**Volume per atom, density and lattice parameter c of crystals of the CdI2 type**

Calculations with SevenNet-0+D3(BJ) in SevenNet 0.13.0 give the volume per atom, density and lattice parameter c shown here. The set holds 9 crystals of the CdI2 type. The formula fixes the mean atomic mass. It is not an output of the calculations.

```json
[
  {"crystal": "HfSe2", "mean atomic mass (u)": 112.14, "volume per atom (Å³)": 24.1, "density (g/cm³)": 7.73, "c (Å)": 6.04},
  {"crystal": "MgI2", "mean atomic mass (u)": 92.70, "volume per atom (Å³)": 33.6, "density (g/cm³)": 4.58, "c (Å)": 6.79},
  {"crystal": "ZrSe2", "mean atomic mass (u)": 83.06, "volume per atom (Å³)": 24.2, "density (g/cm³)": 5.69, "c (Å)": 6.02},
  {"crystal": "PtO2", "mean atomic mass (u)": 75.69, "volume per atom (Å³)": 12.0, "density (g/cm³)": 10.48, "c (Å)": 4.17},
  {"crystal": "CaBr2", "mean atomic mass (u)": 66.63, "volume per atom (Å³)": 32.1, "density (g/cm³)": 3.45, "c (Å)": 6.23},
  {"crystal": "MgBr2", "mean atomic mass (u)": 61.37, "volume per atom (Å³)": 26.8, "density (g/cm³)": 3.80, "c (Å)": 6.35},
  {"crystal": "ZrS2", "mean atomic mass (u)": 51.78, "volume per atom (Å³)": 21.7, "density (g/cm³)": 3.96, "c (Å)": 5.67},
  {"crystal": "MgCl2", "mean atomic mass (u)": 31.74, "volume per atom (Å³)": 22.5, "density (g/cm³)": 2.34, "c (Å)": 5.96},
  {"crystal": "SiS2", "mean atomic mass (u)": 30.74, "volume per atom (Å³)": 18.3, "density (g/cm³)": 2.79, "c (Å)": 5.93}
]
```

As a rule, a higher density goes with a higher mean atomic mass. Some crystals may not follow it. PtO2 goes against this. Its density is higher than that of MgI2, 10.48 g/cm³ against 4.58 g/cm³. Yet its mean atomic mass is lower: 75.69 u against 92.70 u. Why is MgI2 less dense than PtO2? Its atoms are heavier, but they take up more room. The volume per atom is 33.6 Å³ for MgI2 and 12.0 Å³ for PtO2. Since density is mass over volume per atom, the larger volume decides it. PtO2 has the highest density in the table, at 10.48 g/cm³. MgCl2 has the lowest density, at 2.34 g/cm³.